Tabulated minimum direct gap, mean nearest-neighbour distance and electron affinity of films with (0001) faces

Listed below are 14 films with (0001) faces together with their minimum direct gap, mean nearest-neighbour distance and electron affinity, as calculated with LDA using CP2K.

| crystal | crystal structure | film | minimum direct gap (eV) | mean nearest-neighbour distance (Å) | electron affinity (eV) |
|---|---|---|---|---|---|
| Si3N4(0001) | P6_3/m | 7.3 Å | 1.950 | 1.6658 | 4.248 |
| Ge3N4(0001) | P6_3/m | 4.6 Å | 0.579 | 1.7560 | 5.719 |
| Si15Sb2N18(0001) | – | 7 Å, Sb at the surface | 1.397 | 1.7891 | 4.082 |
| AlCoO3(0001) | R-3 | 8.6 Å | 1.263 | 1.7975 | 5.253 |
| Al2O3(0001) | – | 13 Å, Al at the surface | 5.262 | 1.8082 | 1.751 |
| Al5GaO9(0001) | – | 13 Å, Ga at the surface | 4.098 | 1.8272 | 2.657 |
| ScAl5O9(0001) | – | 13 Å, Sc at the surface | 2.632 | 1.8397 | 1.000 |
| Cu3AgO2(0001) | – | 12 Å, O at the surface | 0.829 | 1.8680 | 4.787 |
| Ga2O3(0001) | R-3c | 9.0 Å | 2.926 | 1.8709 | 4.363 |
| Cu6Ag2SeO3(0001) | – | 12 Å, Se at the surface | 0.965 | 1.9214 | 4.134 |
| MgSnO3(0001) | R-3 | 4.7 Å | 3.214 | 1.9386 | 2.562 |
| Y2O3(0001) | R-3c | 7.5 Å | 3.198 | 2.1264 | 1.625 |
| La2O3(0001) | P-3m1 | 12.1 Å | 3.999 | 2.4049 | 1.857 |
| Te(0001) | P3_121 | 5.9 Å | 1.010 | 3.0425 | 5.194 |

Of all entries, Al2O3(0001) shows the largest minimum direct gap and Ge3N4(0001) the smallest, with values of 5.262 eV and 0.579 eV. For most pairs of crystals, the one with the larger minimum direct gap has the smaller electron affinity.

The comparison of Al5GaO9(0001) with ScAl5O9(0001) departs from the trend: the minimum direct gap is 4.098 eV for Al5GaO9(0001) and 2.632 eV for ScAl5O9(0001), but the electron affinity is 2.657 eV and 1.000 eV, so Al5GaO9(0001) has the larger value. Another counterexample is given by Ga2O3(0001) and Si15Sb2N18(0001). With 2.926 eV, the minimum direct gap of Ga2O3(0001) is larger than the 1.397 eV of Si15Sb2N18(0001), whereas the electron affinity of Ga2O3(0001), 4.363 eV, is larger than that of Si15Sb2N18(0001), 4.082 eV. The mean minimum direct gap is 2.839 eV among the 10 crystals that contain oxygen and 1.234 eV among the others.